Change in volume per atom and distance to the site's neighbours in point defects in crystals that contain selenium

This table gives calculated change in volume per atom and distance to the site's neighbours of 18 point defects in crystals that contain selenium. The calculations were done with PBEsol in Quantum ESPRESSO 7.5.

```
crystal      crystal structure                                                                defect  change in volume (%)  mean distance to neighbours (Å)
Sr5Si2Se                P4/mmm                                                                20% La                 -4.84                            3.274
Cd2SeS                   P-4m2                                                                25% Mn                 -4.41                            2.432
In2TeSe                   R-3m                                                                 25% P                 -2.58                            2.805
InCuSe2                  I-42d                                                                25% Si                 -2.28                            2.454
Zn3CdSe2S2                P3m1                                                                 25% P                 -1.88                            2.409
SrMgSe2                   R-3m  Ag-doped, −1.5% biaxial strain in the (0001) plane, cell of 28 atoms                 -1.05                            2.891
Cd5Te4Se                   R3m                                            Mn-doped, cell of 30 atoms                 -1.01                            2.615
Cd4Te2SeS                  R3m                                            Ag-doped, cell of 32 atoms                 -0.86                            2.630
MgCd4Se4S                 Imm2                                                                25% As                 -0.61                            2.633
TiSnSe                    P3m1                                                                25% In                 -0.34                            3.191
Cd2TeSe                    R3m                                            Hg-doped, cell of 28 atoms                  0.20                            2.752
ZnSe                  wurtzite                                            Cl-doped, cell of 36 atoms                  0.78                            2.551
CdPb3Te2Se2                R3m                                                                25% Sb                  0.82                            3.106
PdSe2                     Pa-3                                             I-doped, cell of 24 atoms                  1.52                            2.787
MgHgSe2                   P3m1                                            Sb-doped, cell of 36 atoms                  1.99                            2.777
Cr2CuSe4                spinel                                            Ag-doped, cell of 28 atoms                  2.14                            2.488
Cr4AlCuSe8               F-43m                                                               12.5% I                  3.81                            2.691
Zn3SeS2                    R3m                                                                25% Cl                  5.47                            2.605
```

The largest change in volume per atom belongs to Zn3SeS2 with 25% Cl with 5.47 %, the smallest change in volume per atom to Sr5Si2Se with 20% La with -4.84 %. No consistent trend connects the distances to the site's neighbours to the changes in volume per atom in this set.